The table below lists the ionisation energy and minimum direct gap of 10 films with (001) faces, all of which were calculated with WC in Quantum ESPRESSO. Structural relaxation had already been carried out with r2SCAN before these values were calculated.

\begin{tabular}{lrrrr}
\hline
crystal & crystal structure & film & ionisation energy (eV) & minimum direct gap (eV) \\
\hline
HfMoN2O2(001) & C2/m & 13.0 Å & 7.0 & 1.3 \\
Li4PH(001) & I4\_1/a & 6.0 Å & 3.4 & 1.7 \\
MoPbO4(001) & I4\_1/a & 12.0 Å & 7.0 & 2.7 \\
ZnWO4(001) & P2/c & 12.3 Å & 7.7 & 3.0 \\
Ta2O5(001) & C2/c & 8.0 Å & 8.3 & 3.1 \\
SrZrO3(001) & Pnma & 8.6 Å & 5.8 & 3.5 \\
CaMoO4(001) & I4\_1/a & 5.7 Å & 7.3 & 3.6 \\
MgO(001) & rock salt & 10.5 Å & 5.2 & 3.7 \\
BiPO4(001) & Cmcm & 10.8 Å & 7.2 & 3.8 \\
NaH(001) & rock salt & 12.0 Å & 4.1 & 4.0 \\
\hline
\end{tabular}

Knowing the minimum direct gap of a crystal in this table tells us little about its ionisation energy. Among these crystals, NaH(001) has the largest minimum direct gap, at 4.0 eV, while HfMoN2O2(001) has the smallest, at 1.3 eV.